This entry records defect formation energy, maximum shift of a host atom, density of states near the Fermi level and outward shift of the neighbours of 10 point defects in crystals that contain yttrium. The values were calculated with PBE, using the unnamed plane-wave code.

| crystal | crystal structure | defect | defect formation energy (eV) | max. shift of a host atom (Å) | DOS within 0.4 eV of the Fermi level (states/eV per atom) | mean outward shift of neighbours (Å) |
|---|---|---|---|---|---|---|
| YZr2Hf | P3m1 | Zr vacancy (site 2 of 6), cell of 47 atoms | 2.3 | 0.157 | 1.2 | −0.04 |
| Y3Ti3Al2C2 | P4mm | Al vacancy (8-fold site), cell of 29 atoms | 3.0 | 0.236 | 0.8 | 0.01 |
| YZrCl2 | – | Zr vacancy, sheet, cell of 35 atoms | 2.5 | 0.161 | 0.7 | −0.04 |
| YNi2Ge2 | I4/mmm | Y vacancy, cell of 24 atoms | 4.1 | 0.067 | 0.7 | 0.00 |
| Y2ZnPt | P4/mmm | Zn vacancy, cell of 31 atoms | 1.2 | 0.033 | 0.7 | −0.01 |
| Y2InTl5 | I4/mmm | Tl vacancy (next to 2 In, 6 Tl and 4 Y), cell of 31 atoms | 0.5 | 0.163 | 0.5 | −0.07 |
| Y2AlSi2 | Immm | Al-on-Y antisite, cell of 35 atoms | 2.8 | 0.082 | 0.4 | −0.01 |
| YS | rock salt | Y vacancy, cell of 31 atoms | 1.1 | 0.015 | 0.4 | −0.02 |
| YNbBe2Si2 | P-3m1 | Be-on-Si antisite, cell of 24 atoms | 1.1 | 0.070 | 0.3 | −0.07 |
| Y2BiO2 | I4/mmm | O vacancy, cell of 24 atoms | 6.0 | 0.105 | 0.2 | 0.10 |

Where the outward shift of the neighbours was larger, the defect formation energy was mostly higher too. Against this tendency, the Zn vacancy in Y2ZnPt had a larger outward shift of the neighbours than the Zr vacancy in YZrCl2 (−0.01 Å and −0.04 Å) but a lower defect formation energy (1.2 eV and 2.5 eV). The energies listed are for neutral defects, where atoms were exchanged with the pure elements.